# The work function and density of states near the Fermi level of films with (0001) faces from calculation

For 9 films with (0001) faces, the work function and density of states near the Fermi level were computed with CP2K 2026.2 using LDA. The values are collected in the table below. Relaxation of the crystal structures had been carried out with PBEsol before the present calculations.

| crystal | crystal structure | film | work function (eV) | DOS within 0.2 eV of the Fermi level (states/eV per atom) |
|---|---|---|---|---|
| Mn3Sn(0001) | P6_3/mmc | 8.5 Å | 4.432 | 1.1 |
| Zr(0001) | hcp | 7.7 Å | 4.651 | 1.6 |
| Ti3Sn(0001) | P6_3/mmc | 4.7 Å | 4.497 | 2.0 |
| MgNi4S6(0001) | R-3 | 10.7 Å | 5.167 | 0.7 |
| VSi2(0001) | P6_222 | 10.5 Å | 4.554 | 0.7 |
| AlMoSi(0001) | P3_212 | 6.6 Å | 4.496 | 0.8 |
| La(0001) | P6_3/mmc | 14.7 Å | 3.480 | 1.5 |
| Ge3Sn2Pb3(0001) | – | 11 Å, Ge at the surface | 4.522 | 0.5 |
| CrSn2(0001) | P6_422 | 5.0 Å | 4.382 | 0.6 |

In this set, knowing the work function of a crystal says little about its density of states near the Fermi level. Consider Ti3Sn(0001) and AlMoSi(0001). Their work function is practically the same, 4.497 eV against 4.496 eV, but their density of states near the Fermi level is not, at 2.0 states/eV per atom against 0.8 states/eV per atom.